### Calculated defect formation energy, maximum gap near the Fermi level and outward shift of the neighbours for tin vacancies

Using VASP and PBEsol, we determined the defect formation energy, maximum gap near the Fermi level and outward shift of the neighbours of 10 tin vacancies. The table summarizes these results.

```json
[
  {"crystal": "Ba3ZrSn2O9", "crystal structure": "P4/mmm", "defect": "Sn vacancy, cell of 29 atoms", "defect formation energy (eV)": 11.030, "max. gap near the Fermi level (eV)": 2.37, "mean outward shift of neighbours (Å)": 0.06},
  {"crystal": "SiGeSnN4", "crystal structure": "Pm", "defect": "Sn vacancy (site 1 of 2), cell of 27 atoms", "defect formation energy (eV)": 3.761, "max. gap near the Fermi level (eV)": 0.71, "mean outward shift of neighbours (Å)": 0.63},
  {"crystal": "ZrSn2S6", "crystal structure": "–", "defect": "Sn vacancy, sheet, cell of 26 atoms", "defect formation energy (eV)": 3.047, "max. gap near the Fermi level (eV)": 0.84, "mean outward shift of neighbours (Å)": -0.39},
  {"crystal": "HfSnO4", "crystal structure": "Cmmm", "defect": "Sn vacancy, cell of 23 atoms", "defect formation energy (eV)": 12.170, "max. gap near the Fermi level (eV)": 2.62, "mean outward shift of neighbours (Å)": 0.19},
  {"crystal": "TiSn3S8", "crystal structure": "R-3m", "defect": "Sn vacancy, cell of 23 atoms", "defect formation energy (eV)": 1.918, "max. gap near the Fermi level (eV)": 0.82, "mean outward shift of neighbours (Å)": -0.17},
  {"crystal": "Sn2SeS3", "crystal structure": "Imm2", "defect": "Sn vacancy (next to 4 S and 2 Se), cell of 23 atoms", "defect formation energy (eV)": 3.644, "max. gap near the Fermi level (eV)": 0.46, "mean outward shift of neighbours (Å)": 0.01},
  {"crystal": "ZrTiSn2S8", "crystal structure": "C2/m", "defect": "Sn vacancy, cell of 23 atoms", "defect formation energy (eV)": 2.347, "max. gap near the Fermi level (eV)": 0.31, "mean outward shift of neighbours (Å)": -0.20},
  {"crystal": "Si7Sn", "crystal structure": "I-42m", "defect": "Sn vacancy, cell of 31 atoms", "defect formation energy (eV)": 2.789, "max. gap near the Fermi level (eV)": 0.73, "mean outward shift of neighbours (Å)": 0.70},
  {"crystal": "BaSn2PbO6", "crystal structure": "Amm2", "defect": "Sn vacancy, cell of 29 atoms", "defect formation energy (eV)": 7.127, "max. gap near the Fermi level (eV)": 1.19, "mean outward shift of neighbours (Å)": 0.16},
  {"crystal": "TiSnO4", "crystal structure": "Pmn2_1", "defect": "Sn vacancy, cell of 23 atoms", "defect formation energy (eV)": 11.477, "max. gap near the Fermi level (eV)": 1.88, "mean outward shift of neighbours (Å)": 0.13}
]
```

The calculations placed the Sn vacancy in HfSnO4 at the top of the range in maximum gap near the Fermi level, with 2.62 eV, and the Sn vacancy in ZrTiSn2S8 at the bottom, with 0.31 eV. Across the table, the defect formation energy and the maximum gap near the Fermi level mostly increased together.

Against this tendency, the defect formation energy of the Sn vacancy in Sn2SeS3 (3.644 eV) exceeded that of the Sn vacancy in TiSn3S8 (1.918 eV), while the maximum gap near the Fermi level of the Sn vacancy in Sn2SeS3, at 0.46 eV, was smaller than that of the Sn vacancy in TiSn3S8, at 0.82 eV. A second deviation was observed for the Sn vacancy in SiGeSnN4, whose defect formation energy of 3.761 eV exceeded the 3.047 eV of the Sn vacancy in ZrSn2S6, and whose maximum gap near the Fermi level of 0.71 eV was nonetheless smaller than that of the Sn vacancy in ZrSn2S6 (0.84 eV).